For 10 indium-doped crystals we calculated the change in volume per atom and distance to the site's neighbours with PBEsol, using GPAW. The results are collected in the table below.

```
crystal    crystal structure                      defect  change in volume (%)  mean distance to neighbours (Å)
Ge3N4                  Fd-3m  In-doped, cell of 28 atoms                 3.243                            2.065
Si3GeSnC3               P3m1  In-doped, cell of 32 atoms                 2.511                            2.216
Si                  P6_3/mmc  In-doped, cell of 36 atoms                 1.399                            2.526
Ge                   diamond  In-doped, cell of 32 atoms                 1.248                            2.570
GaCuSe2                I-42d  In-doped, cell of 32 atoms                 1.358                            2.586
Ge3Sn                  P-3m1  In-doped, cell of 32 atoms                -0.215                            2.620
CdP2                  I4_122  In-doped, cell of 24 atoms                 1.139                            2.653
CoGe                   P2_13  In-doped, cell of 32 atoms                 1.711                            2.704
Mg2Ge           antifluorite  In-doped, cell of 24 atoms                 0.870                            2.798
KCd13                  Fm-3c  In-doped, cell of 28 atoms                 0.519                            2.996
```

A larger change in volume per atom is, on the whole, accompanied by a smaller distance to the site's neighbours. The comparison of In-doped CoGe with In-doped Ge runs counter to this trend. Although In-doped CoGe has the larger change in volume per atom of the two (1.711 % against 1.248 %), its distance to the site's neighbours is larger (2.704 Å against 2.570 Å). In-doped Ge3N4 shows the largest change in volume per atom (3.243 %) and In-doped Ge3Sn the smallest (-0.215 %).